Below are 17 crystals that contain yttrium. Their formation energy, band gap and density come from r2SCAN+rVV10 calculations carried out in the unnamed code.

| crystal | structure | formation energy (eV/atom) | band gap (eV) | density (g/cm³) |
|---|---|---|---|---|
| YBiSeO2 | Cmcm | -2.268 | 1.9 | 7.657 |
| YTaO4 | P2/c | -3.627 | 4.6 | 7.610 |
| LaYCu2Sb4 | P4mm | -0.784 | 0.0 | 7.397 |
| LaYGa2O6 | I-42m | -3.006 | 4.1 | 6.851 |
| Y2TaNbO8 | P1 | -3.482 | 3.2 | 6.819 |
| YIn3O6 | R3 | -2.379 | 2.6 | 6.718 |
| Y2Bi2PCl | P3m1 | -0.870 | 0.0 | 6.318 |
| LaYNi2C4 | Pmm2 | -0.425 | 0.0 | 6.310 |
| YNiC2 | Amm2 | -0.501 | 0.0 | 5.932 |
| Y4Te3 | R-3m | -1.315 | 0.0 | 5.776 |
| SrYFe2O5 | P4/mmm | -2.571 | 0.0 | 5.625 |
| Y2TlCuS4 | Cmcm | -1.765 | 1.0 | 5.267 |
| Y2Ge2O5 | P-3m1 | -2.255 | 0.6 | 5.120 |
| YScAl3GaN6 | C2 | -1.374 | 2.2 | 5.085 |
| YAl5N6 | C2/m | -1.408 | 2.4 | 4.555 |
| YSc2Al3N6 | Cm | -1.619 | 1.4 | 4.374 |
| Y2Al8Co | P4/mmm | -0.458 | 0.0 | 3.858 |

A larger band gap tends to go with a lower formation energy in this table. YScAl3GaN6 and SrYFe2O5 go against this tendency: YScAl3GaN6 has the larger band gap (2.2 eV against 0.0 eV), yet its formation energy, -1.374 eV/atom, is higher than that of SrYFe2O5, -2.571 eV/atom. The 7 crystals that contain oxygen have a mean band gap of 2.4 eV, the others one of 0.7 eV.